### Crystals of three elements: volume per atom, maximum zone-centre phonon frequency without LO shift, Young's modulus and Poisson's ratio

The table lists the volume per atom, maximum zone-centre phonon frequency without LO shift, Young's modulus and Poisson's ratio of 7 crystals of three elements, calculated with PET-OMat-S+D3(BJ) in UPET.

| crystal | structure | volume per atom (Å³) | max. phonon at Γ, no LO shift (cm⁻¹) | Young's modulus (GPa) | Poisson's ratio |
|---|---|---|---|---|---|
| Si6GeSn5 | P3m1 | 26.217 | 431.76 | 83.03 | 0.21 |
| Al6GaAs7 | I-4m2 | 22.802 | 397.20 | 100.74 | 0.27 |
| InBiSe3 | P2_1/m | 26.580 | 191.24 | 45.66 | 0.28 |
| Bi2Sb4Te9 | C2/m | 32.672 | 158.87 | 42.04 | 0.29 |
| Ge3Sn3N8 | R3 | 13.239 | 789.59 | 137.94 | 0.31 |
| Mg4Te3S | Cm | 29.884 | 316.06 | 32.71 | 0.36 |
| NbRuBi | half-Heusler | 20.445 | 213.59 | 129.64 | 0.36 |

The maximum zone-centre phonon frequency without LO shift ranges from 158.87 cm⁻¹ for Bi2Sb4Te9 to 789.59 cm⁻¹ for Ge3Sn3N8. As a rule, the volume per atom is smaller where the maximum zone-centre phonon frequency without LO shift is higher.

The tendency does not hold for Si6GeSn5 and NbRuBi. Although Si6GeSn5 has a higher maximum zone-centre phonon frequency without LO shift (431.76 cm⁻¹ against 213.59 cm⁻¹), its volume per atom is larger than that of NbRuBi (26.217 Å³ against 20.445 Å³). Splitting the table, we find a mean maximum zone-centre phonon frequency without LO shift of 187.90 cm⁻¹ for the 3 crystals that contain bismuth and of 483.65 cm⁻¹ for all others.